**Results: outward shift of the neighbours and defect formation energy for point defects in crystals that contain molybdenum**

This table holds the outward shift of the neighbours and defect formation energy of 9 point defects in crystals that contain molybdenum, calculated with MACE-MPA-0+D3(BJ) in MACE 0.3.16.

| crystal | crystal structure | defect | mean outward shift of neighbours (Å) | defect formation energy (eV) |
|---|---|---|---|---|
| MoSeS | P3m1 | S vacancy (site 4 of 4), cell of 35 atoms | 0.02 | 3.17 |
| W2Mo2TeSe7 | P3m1 | W-on-Mo antisite (next to 3 Se and 3 Te), cell of 36 atoms | 0.00 | 0.45 |
| WMo3Se2S6 | P-6m2 | S vacancy (site 2 of 3), cell of 35 atoms | 0.02 | 3.01 |
| W2Mo2Se7S | P3m1 | Mo vacancy (next to 6 Se), cell of 35 atoms | -0.17 | 3.75 |
| WMoS4 | P-3m1 | W-on-Mo antisite, cell of 48 atoms | 0.00 | 0.11 |
| Mo2Te2SeS | P3m1 | Te-on-S antisite, cell of 24 atoms | 0.12 | 0.87 |
| WMoSe4 | P-6m2 | Se-on-Mo antisite, cell of 24 atoms | 0.12 | 3.93 |
| WMo3Te2Se3S3 | Pm | Se vacancy (site 3 of 3), cell of 23 atoms | 0.03 | 2.89 |
| Mo4TeSe7 | P3m1 | Se vacancy (site 3 of 7), cell of 47 atoms | -0.01 | 3.04 |

I see no clear relation between outward shift of the neighbours and defect formation energy in this table.

All defects here are neutral. Energies refer to atoms exchanged with the pure elements.